# Fermi velocity, Poisson's ratio and band gap of crystals that contain magnesium

Here 12 crystals that contain magnesium are set side by side by their Fermi velocity, Poisson's ratio and band gap. Every value was computed with r2SCAN using VASP.

```
crystal   structure  mean Fermi velocity (×10⁵ m/s)  Poisson's ratio  band gap (eV)
MgCd         P4/mmm                          12.940           0.3929            0.0
MgGa3    Cu3Au type                          12.719           0.3840            0.0
MgCdAg2     Heusler                          14.290           0.3614            0.0
MgCd           R-3m                          12.800           0.3444            0.0
MgNi2Sb     Heusler                           6.552           0.3373            0.0
MgScAg2     Heusler                           5.564           0.3288            0.0
MgNi2Sn     Heusler                           6.684           0.3151            0.0
MgCd           Pmma                          10.029           0.2936            0.0
Mg3Ni    Cu3Au type                           7.687           0.2822            0.0
MgTi      CsCl type                           2.307           0.2798            0.0
La3Mg    Cu3Au type                           3.772           0.2310            0.0
MgB2         P6/mmm                           8.768           0.1735            0.0
```

Broadly speaking, a higher Poisson's ratio goes hand in hand with a higher Fermi velocity in this table. The trend does not always hold. MgScAg2 has a higher Poisson's ratio than MgB2 (0.3288 against 0.1735), yet its Fermi velocity is lower: 5.564 ×10⁵ m/s compared with 8.768 ×10⁵ m/s. MgB2 has the lowest Poisson's ratio in the table (0.1735), and MgCd (P4/mmm) the highest (0.3929).